### Table of electron affinity, band gap and surface energy for films with (110) faces

The electron affinity, band gap and surface energy of 8 films with (110) faces are given below. These values come from calculations with r2SCAN in the unnamed plane-wave code.

```
crystal       crystal structure    film  electron affinity (eV)  band gap (eV)  surface energy (J/m²)
LiH(110)              rock salt   8.5 Å                    0.83           3.81                   0.78
SiO2(110)                C222_1  13.0 Å                    4.19           2.42                   1.97
GaAlAs2(110)              I-42d  18.0 Å                    4.13           1.25                   0.81
BeO(110)               P4_2/mnm  14.7 Å                    1.31           6.13                   1.62
Cd2SeS(110)              P4/mmm  11.0 Å                    4.85           0.54                   0.33
NaH(110)              rock salt   6.8 Å                    0.95           3.47                   0.52
Cs2SiF6(110)              Fm-3m   9.4 Å                    0.81           7.40                   0.19
TaC(110)            zinc blende   6.8 Å                    4.05           0.28                   2.33
```

There is a general trend between the band gap and the electron affinity. It is not strict, but a larger band gap mostly means a smaller electron affinity. An example against the trend is SiO2(110) compared with TaC(110). With 2.42 eV against 0.28 eV, SiO2(110) has the larger band gap. Its electron affinity, however, is larger: 4.19 eV against 4.05 eV. For Cs2SiF6(110) the band gap is 7.40 eV, the largest value in the table. For TaC(110) it is 0.28 eV, the smallest value.